Below are band gap, formation energy and volume per atom for 9 crystals of four elements, as obtained from calculations with r2SCAN in the unnamed code. Unlike the other columns, the mean atomic mass does not come from the calculations but from the formula.

| crystal | band gap (eV) | mean atomic mass (u) | formation energy (eV/atom) | volume per atom (Å³) |
|---|---|---|---|---|
| Na2TaNbO6 (R3) | 3.29 | 42 | −2.82 | 11.890 |
| Li3Al2GaO6 (Cm) | 2.17 | 20 | −2.46 | 10.241 |
| Mg2ZnCdO4 (P3m1) | 1.25 | 36 | −2.10 | 12.865 |
| Cd2BiSbO6 (R3) | 2.15 | 65 | −1.39 | 13.665 |
| ZnBeTeSe (I-4m2) | 2.07 | 70 | −0.64 | 22.683 |
| Pb6Te3SeS2 (Pmmm) | 0.32 | 147 | −0.53 | 31.505 |
| Ga2In2AsP3 (R3m) | 0.89 | 67 | −0.41 | 23.613 |
| Zn2Si2SbAs3 (C2) | 1.03 | 67 | −0.20 | 22.877 |
| Ga2In2AsN3 (R3m) | 0.00 | 61 | −0.17 | 16.074 |

Crystals with a higher formation energy tend to have a smaller band gap. Zn2Si2SbAs3 and Pb6Te3SeS2 do not follow this tendency. Zn2Si2SbAs3 has the higher formation energy (−0.20 eV/atom against −0.53 eV/atom), but its band gap is larger (1.03 eV against 0.32 eV). Of the crystals listed, 4 contain oxygen. Their mean band gap is 2.21 eV, against 0.86 eV for the others.